**Volume per atom and density across crystals of space group Imm2**

We calculated the volume per atom and density of 10 crystals of space group Imm2. The method was PET-MAD-S 1.6, and the runs were done in UPET 0.3.1.

```
crystal,volume per atom (Å³),density (g/cm³)
Hg5Te4S,33.466,7.7
Li3AgAuF5,10.660,6.6
Zn2CdO3,13.085,6.2
Ga6In2BiAs6P,24.938,5.6
MgZn4O5,11.799,5.1
Sc2GeTe2Se2,26.645,5.1
B3As2N,10.773,5.0
Be4PbSe4S,19.858,4.9
Al3Sb2N,21.061,4.4
Si5GeC4,11.897,3.6
```

Hg5Te4S has the highest density here, 7.7 g/cm³. Si5GeC4 has the lowest, 3.6 g/cm³. Does the volume per atom follow the density? In this table, not in any clear way. Here is the rule we use. Take the mean atomic mass in u. Divide it by the volume per atom in Å³. Multiply by 1.6605, and the result is the density in g/cm³. Sc2GeTe2Se2 and B3As2N almost match in density: 5.1 g/cm³ against 5.0 g/cm³. In volume per atom they differ clearly: 26.645 Å³ against 10.773 Å³.